## Results for crystals that contain lead: minimum direct gaps

This table contains minimum direct gaps of 14 crystals that contain lead. The values come from PBE calculations run in GPAW. The crystal structures were relaxed with PBEsol beforehand. Mean atomic mass is given for reference and is fixed by the formula of each crystal.

```
crystal,structure,minimum direct gap (eV),mean atomic mass (u)
SrTiSnPbO6,P4mm,2.67,55.7
Sr2ZrPbO6,Fm-3m,2.85,57.0
Hf2SiPbO8,I-4m2,2.28,60.0
ZrTi2Pb3O9,P4/mmm,1.63,63.5
ZrTiPb2O6,Pmm2,2.32,64.9
KLaHfPbO6,F-43m,2.75,66.0
HfTi2Pb3O9,Cmmm,2.13,69.3
TaPb2PO6,Amm2,1.78,72.2
ZrHfSnPb3O9,P3m1,3.04,76.9
CsNaPb2Cl6,P4/mmm,1.93,78.3
HgPb3SeS3,Pm,1.18,124.7
Pb2SeS,P3m1,1.15,131.4
HgPb3Te3S,Pmm2,0.42,154.6
Pb6Te5Se,P2/m,0.46,163.3
```

The largest minimum direct gap in the table belongs to ZrHfSnPb3O9 (3.04 eV), the smallest to HgPb3Te3S (0.42 eV). A larger minimum direct gap mostly goes with a lower mean atomic mass in this table. Compared with Hf2SiPbO8, ZrHfSnPb3O9 has a larger minimum direct gap (3.04 eV against 2.28 eV) but a higher mean atomic mass (76.9 u against 60.0 u), contrary to the tendency. Of the crystals listed, 9 contain oxygen. Their mean minimum direct gap is 2.38 eV, against 1.03 eV for the others. Whether each of these crystals can actually be made is not established by calculations of this kind, and some are known only on paper.